Table 1 lists the ionisation energy, minimum direct gap and electron affinity of 11 films with (11-20) faces that contain selenium, calculated at the HSE06 level with VASP 6.6.1. The crystal structures used here had previously been relaxed with PBE.

```
crystal,crystal structure,film,ionisation energy (eV),minimum direct gap (eV),electron affinity (eV)
Cd2TeSe(11-20),P3m1,6.8 Å,6.1,2.432,3.7
ZnHgSeS(11-20),P3m1,6.2 Å,6.5,2.511,4.0
Cd3SeS2(11-20),P3m1,4.3 Å,6.5,2.975,3.5
ZnHgSe2(11-20),P3m1,8.5 Å,6.2,1.993,4.2
Pb4SeS3(11-20),R-3m,10.7 Å,4.8,0.714,4.1
Cd2SeS(11-20),R3m,6.4 Å,6.4,2.514,3.8
Hg2TeSe(11-20),P3m1,9.1 Å,5.8,1.331,4.5
GeSn4Te4Se(11-20),R3m,8.8 Å,4.9,1.141,3.9
GeSnTeSe(11-20),R3m,8.5 Å,5.0,1.267,3.9
Mg2GeSe3(11-20),P-3m1,3.9 Å,6.3,2.955,3.3
CdHgSeS(11-20),R3m,8.6 Å,6.2,1.823,4.4
```

There is a clear tendency for the ionisation energy to be higher in crystals whose minimum direct gap is larger. For Mg2GeSe3(11-20) and ZnHgSeS(11-20), the trend does not hold: the minimum direct gap is 2.955 eV for Mg2GeSe3(11-20) and 2.511 eV for ZnHgSeS(11-20), whereas the ionisation energy is 6.3 eV and 6.5 eV, respectively, so the ionisation energy of Mg2GeSe3(11-20) is lower. Among the crystals listed, the largest minimum direct gap is found for Cd3SeS2(11-20), at 2.975 eV, while Pb4SeS3(11-20) has the smallest, at 0.714 eV.